**Elastic constant C33, elastic constant C44, maximum zone-centre phonon frequency without LO shift and longitudinal speed of sound of crystals of four elements**

For 8 crystals of four elements, we calculated the elastic constant C33, elastic constant C44, maximum zone-centre phonon frequency without LO shift and longitudinal speed of sound using PET-OMAD-S as implemented in UPET, and the results are collected here.

<table>
<tr><th>crystal</th><th>C33 (GPa)</th><th>C44 (GPa)</th><th>max. phonon at Γ, no LO shift (cm⁻¹)</th><th>longitudinal speed of sound (km/s)</th></tr>
<tr><td>ScCdPS (R3m)</td><td>99</td><td>6.79</td><td>341.4</td><td>4.6</td></tr>
<tr><td>Mg2SiGeSe6 (R3)</td><td>98</td><td>23.44</td><td>342.4</td><td>4.6</td></tr>
<tr><td>AlWCN (P3m1)</td><td>404</td><td>25.00</td><td>722.9</td><td>5.8</td></tr>
<tr><td>HfTaNb2C2 (P3m1)</td><td>330</td><td>47.38</td><td>626.9</td><td>5.0</td></tr>
<tr><td>HfRuWC (P-6m2)</td><td>467</td><td>67.46</td><td>649.4</td><td>5.1</td></tr>
<tr><td>GaB2SbAs2 (I-4m2)</td><td>165</td><td>73.03</td><td>613.2</td><td>5.6</td></tr>
<tr><td>Zr2MoC2N (P3m1)</td><td>411</td><td>177.63</td><td>625.6</td><td>7.7</td></tr>
<tr><td>HfNb2CN2 (P3m1)</td><td>397</td><td>181.14</td><td>638.5</td><td>6.7</td></tr>
</table>

As a general tendency, the elastic constant C33 is higher in crystals whose maximum zone-centre phonon frequency without LO shift is higher. The trend does not hold for HfNb2CN2 and Zr2MoC2N. Although HfNb2CN2 has the higher maximum zone-centre phonon frequency without LO shift (638.5 cm⁻¹ versus 625.6 cm⁻¹), its elastic constant C33 of 397 GPa is lower than the 411 GPa of Zr2MoC2N.